Computed effective electron mass and minimum direct gap for crystals that contain oxygen

The table lists the effective electron mass and minimum direct gap of 12 crystals that contain oxygen. All values were calculated with PBEsol in FLEUR MaX-R8.1. We took the structures from earlier relaxations with PBE.

<table>
<tr><th>crystal</th><th>structure</th><th>electron mass (mₑ)</th><th>minimum direct gap (eV)</th></tr>
<tr><td>AlIn3O6</td><td>Cm</td><td>0.2</td><td>0.9</td></tr>
<tr><td>Zn2GeSnO6</td><td>R3</td><td>0.2</td><td>1.1</td></tr>
<tr><td>NaInO2</td><td>R-3m</td><td>0.3</td><td>1.9</td></tr>
<tr><td>ScInO3</td><td>P6_3/mmc</td><td>0.3</td><td>2.1</td></tr>
<tr><td>Ba2ClOF</td><td>Cmme</td><td>0.5</td><td>3.1</td></tr>
<tr><td>Li7AgO4</td><td>P-43m</td><td>0.5</td><td>2.5</td></tr>
<tr><td>SrCaO2</td><td>R-3m</td><td>0.5</td><td>3.5</td></tr>
<tr><td>LaHO</td><td>Fddd</td><td>0.6</td><td>2.2</td></tr>
<tr><td>KLi7O4</td><td>P-43m</td><td>0.6</td><td>3.9</td></tr>
<tr><td>HfTiO4</td><td>I-4m2</td><td>0.8</td><td>2.4</td></tr>
<tr><td>ZrO2</td><td>fluorite</td><td>0.8</td><td>3.6</td></tr>
<tr><td>KLi2AuO2</td><td>I4mm</td><td>1.2</td><td>3.1</td></tr>
</table>

Crystals with a larger minimum direct gap mostly have a larger effective electron mass as well. The tendency does not hold for SrCaO2 and HfTiO4. Although the minimum direct gap of SrCaO2 is larger (3.5 eV against 2.4 eV), its effective electron mass is smaller (0.5 mₑ against 0.8 mₑ). KLi7O4 has the largest minimum direct gap, at 3.9 eV, and AlIn3O6 the smallest, at 0.9 eV. The 3 crystals that contain indium have a mean minimum direct gap of 1.6 eV. The others have a mean of 2.8 eV.